Values of maximum zone-centre phonon frequency without LO shift, minimum optical phonon frequency and density for crystals that contain boron

In the following table, 20 crystals that contain boron are compared by their maximum zone-centre phonon frequency without LO shift, minimum optical phonon frequency and density, as calculated with PET-OMat-S in UPET 0.3.1.

| crystal | structure | max. phonon at Γ, no LO shift (cm⁻¹) | min. optical phonon at Γ (cm⁻¹) | density (g/cm³) |
|---|---|---|---|---|
| NaInB2C2 | P-3m1 | 887.46 | -66.5 | 4.555 |
| B4AsP2N | Amm2 | 905.96 | 79.4 | 3.713 |
| CdCo4PbB4 | Cmmm | 896.41 | -33.9 | 8.892 |
| Al3GaB2N6 | P3m1 | 1147.39 | 101.6 | 3.814 |
| ScIn3B2N6 | Cm | 946.58 | -456.8 | 5.667 |
| MgAlB2C2 | Pmm2 | 1285.93 | -82.4 | 2.507 |
| FePdB2 | Imma | 729.93 | 94.9 | 8.268 |
| In2B2AsN3 | Pmm2 | 918.46 | -334.3 | 5.440 |
| Mn2B | I4/mcm | 605.11 | 201.6 | 7.603 |
| AlFe3AuB7 | Pm | 828.67 | 49.2 | 6.902 |
| VB | Cmcm | 777.31 | 285.6 | 5.625 |
| Y2AlBN4 | Pm | 1124.72 | -554.9 | 4.874 |
| NaCuB2Te4 | I422 | 602.50 | -87.9 | 5.711 |
| Co8BN | P-42m | 636.12 | -121.0 | 7.745 |
| Al2B2PN3 | Cm | 1334.25 | -106.0 | 2.800 |
| KB2C6 | Amm2 | 1330.61 | -67.8 | 1.745 |
| Sc2GaBBi4 | P3m1 | 438.70 | -26.3 | 6.547 |
| Li2YB2C | I4/mmm | 1373.16 | 110.2 | 2.938 |
| Y2In3BP6 | Cm | 659.85 | -194.0 | 4.137 |
| CoPdB2 | Pmn2_1 | 683.62 | 132.0 | 8.462 |

At 285.6 cm⁻¹, VB has the highest minimum optical phonon frequency in the table, and Y2AlBN4, at -554.9 cm⁻¹, has the lowest. Within this set, the density does not follow the minimum optical phonon frequency in any recognizable way. Separating the 4 crystals that contain indium from the rest gives mean minimum optical phonon frequency values of -262.9 cm⁻¹ and -1.6 cm⁻¹ respectively.

Imaginary phonon frequencies appear in the table with a negative sign. Their presence means that the structure, as given, is not stable.